The following table gathers calculated band gaps for 12 crystals of two elements. The calculations were performed in GPAW at the r2SCAN level. Before these calculations, the structures were relaxed using HSE06+D3. The column giving the mean atomic mass is derived from the formula, not from the calculations.

\begin{tabular}{lrrr}
\hline
crystal & structure & band gap (eV) & mean atomic mass (u) \\
\hline
GaS & R-3m & 2.14 & 50.89 \\
GaS & P6\_3/mmc & 2.07 & 50.89 \\
AlS & P6\_3/mmc & 2.01 & 29.52 \\
HgF & I4/mmm & 1.99 & 109.79 \\
SiS2 & CdI2 type & 1.74 & 30.74 \\
ZrS3 & P2\_1/m & 1.44 & 46.85 \\
ZrS2 & CdI2 type & 1.30 & 51.78 \\
InS & P6\_3/mmc & 1.30 & 73.44 \\
MoS2 & P6\_3/mmc & 1.07 & 53.36 \\
MoSe2 & P6\_3/mmc & 1.03 & 84.63 \\
InSe & P-6m2 & 0.86 & 96.90 \\
HfSe2 & CdI2 type & 0.79 & 112.14 \\
\hline
\end{tabular}

At 2.14 eV, the band gap of GaS (R-3m) is the largest in the table, whereas that of HfSe2, at 0.79 eV, is the smallest. A larger band gap tends to go with a lower mean atomic mass in this table. The tendency does not hold for HgF and MoS2. Although the band gap of HgF is larger (1.99 eV as against 1.07 eV), its mean atomic mass of 109.79 u is higher than the 53.36 u of MoS2. If one separates the 3 crystals that contain selenium from the others, the mean band gap is 0.89 eV in the first group and 1.67 eV in the second. Down the group, the band gap follows no single direction: AlS 2.01 eV, GaS (P6_3/mmc) 2.07 eV, InS 1.30 eV. AlS and HgF have almost the same band gap (2.01 eV and 1.99 eV), but clearly different mean atomic masses: 29.52 u and 109.79 u.